I calculated the volume per atom and bulk modulus of 18 crystals of space group Cm with SevenNet-0, using SevenNet, and collected the results in the following table.

| crystal | volume per atom (Å³) | bulk modulus (GPa) |
|---|---|---|
| Zn3Ga2GeO8 | 11.154 | 158.6 |
| ScAlGa2O6 | 11.130 | 155.1 |
| In4Ni5Cu2Ag2Pd3 | 15.146 | 123.5 |
| La2TaSbO8 | 14.044 | 122.5 |
| Lu2AlGaO6 | 12.063 | 120.3 |
| HfIn2GeO7 | 14.518 | 111.3 |
| MgCd4O5 | 16.000 | 94.7 |
| NiPd2Sb4 | 21.251 | 82.4 |
| Al6SbAsP4 | 22.391 | 79.7 |
| Si10GeSn | 21.530 | 78.6 |
| CuAgSi4Sb6 | 27.974 | 52.5 |
| Si3Sn6Pb | 31.809 | 46.3 |
| Mg6Te3SeS2 | 28.892 | 39.9 |
| In3SbAs2 | 31.824 | 39.6 |
| AlIn5Sb6 | 35.441 | 39.2 |
| Cd7Te4Se2S | 32.898 | 36.1 |
| Sc2Ge2Te5 | 29.738 | 35.2 |
| Ba3InCdSb4 | 36.726 | 24.6 |

I found that a higher bulk modulus usually went together with a smaller volume per atom. In4Ni5Cu2Ag2Pd3 and Lu2AlGaO6 went against this. With 123.5 GPa, In4Ni5Cu2Ag2Pd3 had a higher bulk modulus than Lu2AlGaO6, which had 120.3 GPa. Even so, the volume per atom of In4Ni5Cu2Ag2Pd3, 15.146 Å³, was larger than that of Lu2AlGaO6, 12.063 Å³.